**Crystals of space group P-6 that contain nitrogen: calculated Young's modulus and elastic constant C12**

Using PET-OMAD-S in UPET 0.3.1, we computed the Young's modulus and elastic constant C12 of 8 crystals of space group P-6 that contain nitrogen. The table summarizes what came out.

| crystal | Young's modulus (GPa) | C12 (GPa) |
|---|---|---|
| Hf3Si3N8 | 136 | 138.84 |
| Hf3Sn3N8 | 41 | 117.34 |
| TiTaN2 | 383 | 203.89 |
| Ta2WN3 | 421 | 245.28 |
| V3Ga3N8 | 114 | 135.81 |
| Ge3Sn3N8 | 126 | 56.24 |
| Zr3Si3N8 | 81 | 118.75 |
| Sc3V3N8 | 32 | 124.36 |

The highest Young's modulus in the table belongs to Ta2WN3, and the lowest Young's modulus belongs to Sc3V3N8. The table shows a positive tendency between Young's modulus and elastic constant C12. A higher Young's modulus mostly comes with a higher elastic constant C12. When Ge3Sn3N8 and Sc3V3N8 are compared, the tendency is reversed: Ge3Sn3N8 has the higher Young's modulus, 126 GPa against 32 GPa, yet its elastic constant C12 is lower, 56.24 GPa against 124.36 GPa.